## Exercise: comparing band gap and effective hole mass across crystals of space group Cm

The following table collects the band gap and effective hole mass for 12 crystals of space group Cm. Every entry comes from a calculation with r2SCAN in VASP. Before these calculations, the crystal structures had been relaxed with PBEsol.

| crystal | band gap (eV) | hole mass (mₑ) |
|---|---|---|
| Al4GaSb5 | 1.3 | 0.18 |
| ScInO3 | 3.3 | 2.98 |
| LaScNb2O8 | 3.3 | 3.46 |
| MgZnSe2 | 2.5 | 0.44 |
| CaMg2CdS4 | 3.1 | 1.63 |
| Sc2InBN4 | 1.2 | 1.18 |
| Al5Sb2As2P | 1.3 | 0.35 |
| Zr4Se3S5 | 0.3 | 0.39 |
| Al2GaInP4 | 1.7 | 0.30 |
| LaScTaNbO8 | 3.6 | 3.93 |
| Al3Ga2AsP4 | 1.8 | 0.29 |
| Ge2Bi2Te4Se | 0.4 | 0.10 |

Now compare effective hole mass with band gap. On the whole, the crystals with a larger effective hole mass are also the ones whose band gap is larger. An exception appears with Sc2InBN4 and Al3Ga2AsP4. Although Sc2InBN4 has the larger effective hole mass (1.18 mₑ against 0.29 mₑ), its band gap of 1.2 eV is smaller than the 1.8 eV of Al3Ga2AsP4. The mean band gap is 3.4 eV for the 3 crystals that contain oxygen and 1.5 eV for those that do not.